**Crystals with the bcc structure: Fermi velocity, density of states near the Fermi level and volume per atom from calculation**

For each of 7 crystals with the bcc structure, the following table gives the Fermi velocity, density of states near the Fermi level and volume per atom as calculated with TPSS in VASP.

```
crystal,mean Fermi velocity (×10⁵ m/s),DOS within 0.2 eV of the Fermi level (states/eV per atom),volume per atom (Å³)
W,8.131,0.4,15.99
Au,14.124,0.3,17.53
Li,8.568,0.5,20.60
Sn,14.818,0.6,26.80
Na,10.667,0.5,37.86
Sr,2.747,1.3,53.68
K,8.016,0.8,76.83
```

Moving to entries with a larger volume per atom, one usually finds that the density of states near the Fermi level is higher as well. An exception is Au: its volume per atom (17.53 Å³) is larger than that of W (15.99 Å³), yet its density of states near the Fermi level, 0.3 states/eV per atom, is lower than that of W (0.4 states/eV per atom). Among these crystals, K has the largest volume per atom, 76.83 Å³, and W the smallest volume per atom, 15.99 Å³.